For 8 crystals of space group P-3m1, the densities of states at the Fermi level were calculated with PBE using SIESTA, and the results are given below. Structures used here come from an earlier relaxation with PBEsol. The mean atomic mass is not a calculated result but follows from the formula.

| crystal | DOS at the Fermi level (states/eV per atom) | mean atomic mass (u) |
|---|---|---|
| Al2Mo4CO | 0.8 | 58.22 |
| TiCrSe2 | 0.7 | 64.45 |
| V4Al2CO | 0.6 | 35.72 |
| Ti4Al2PC | 0.6 | 36.05 |
| Ti4Al2CN | 0.5 | 33.93 |
| Zr4Al2CO | 0.4 | 55.86 |
| Hf4Al2CO | 0.4 | 99.49 |
| Ti4Al2CO | 0.4 | 34.18 |

No clear connection between the density of states at the Fermi level and the mean atomic mass appears in these data.